# Results for crystals that contain arsenic: density, formation energy and volume per atom

This table holds calculated density, formation energy and volume per atom for 17 crystals that contain arsenic. The calculations used PBE and were run in VASP. The mean atomic mass in the table is not a result of the calculations. It follows from the formula of each crystal.

\begin{tabular}{lrrrrr}
\hline
crystal & structure & density (g/cm³) & mean atomic mass (u) & formation energy (eV/atom) & volume per atom (Å³) \\
\hline
LiAg2AsO4 & I-42m & 5.4 & 45.2 & -0.985 & 13.8 \\
YAuAs2 & P4/nmm & 8.8 & 108.9 & -0.747 & 20.6 \\
Ca3Hg3AsP2 & P-62m & 6.7 & 95.4 & -0.569 & 23.8 \\
CoNiAsP & Pmm2 & 7.0 & 55.9 & -0.344 & 13.2 \\
Ga4In2As5P & Pm & 5.0 & 76.2 & -0.302 & 25.1 \\
Ga4SbAsP2 & P-42m & 4.7 & 67.2 & -0.284 & 23.7 \\
Mo5As4 & I4/m & 8.4 & 86.6 & -0.284 & 17.1 \\
AlGa2In3As3P3 & P31m & 4.6 & 69.0 & -0.273 & 25.0 \\
AlGa2InSbAs3 & P3m1 & 4.9 & 78.5 & -0.245 & 26.8 \\
Al2GaInSb2As2 & C2 & 4.7 & 79.0 & -0.235 & 28.2 \\
Ga4In6SbAs3P6 & Pm & 4.8 & 75.0 & -0.235 & 26.0 \\
In4AsP3 & I2\_12\_12\_1 & 4.8 & 78.4 & -0.233 & 27.2 \\
InAuAsCl & Pmn2\_1 & 7.1 & 105.5 & -0.180 & 24.6 \\
Ga4In2Sb4AsP & Pm & 5.2 & 91.8 & -0.171 & 29.2 \\
B4AsPN2 & R3m & 3.9 & 22.1 & -0.042 & 9.4 \\
InAu4As & F-43m & 13.3 & 162.9 & 0.095 & 20.3 \\
B6Sb3AsP2 & P31m & 5.1 & 47.3 & 0.182 & 15.3 \\
\hline
\end{tabular}

The formation energy is highest for B6Sb3AsP2 (0.182 eV/atom) and lowest for LiAg2AsO4 (−0.985 eV/atom). Knowing the density of a crystal in this set says little about its formation energy. Although Ga4In2As5P and B6Sb3AsP2 match closely in density (5.0 g/cm³ against 5.1 g/cm³), their formation energy is clearly different (−0.302 eV/atom against 0.182 eV/atom).